# Results of a calculation of elastic constant C13, volume per atom and elastic constant C33 for crystals that contain aluminium

In a series of VASP 6.6.1 calculations with r2SCAN, the elastic constant C13, volume per atom and elastic constant C33 were determined for 6 crystals that contain aluminium, and the table summarizes the outcome.

| crystal | C13 (GPa) | volume per atom (Å³) | C33 (GPa) |
|---|---|---|---|
| AlBN2 (P3m1) | 115 | 8.217 | 664.9 |
| AlNi (CsCl type) | 86 | 11.729 | 363.5 |
| Al6AsN5 (P31m) | 88 | 11.885 | 345.8 |
| AlGa2N3 (I-4m2) | 160 | 11.086 | 288.6 |
| Al4GaSb2As3 (I-4m2) | 48 | 25.279 | 100.5 |
| SrAlSiH (P3m1) | 22 | 19.131 | 72.1 |

At the upper end of the volume per atom values stands Al4GaSb2As3 with 25.279 Å³, and at the lower end stands AlBN2 with 8.217 Å³. Crystals with a higher elastic constant C13 tend to have a smaller volume per atom, although the trend is not strict.

One pair that departs from this trend is Al6AsN5 and AlNi. Although the elastic constant C13 of Al6AsN5 is higher (88 GPa compared with 86 GPa), its volume per atom of 11.885 Å³ is larger than the 11.729 Å³ found for AlNi. The mean volume per atom amounts to 10.396 Å³ among the 3 crystals that contain nitrogen and to 18.713 Å³ among the remaining ones.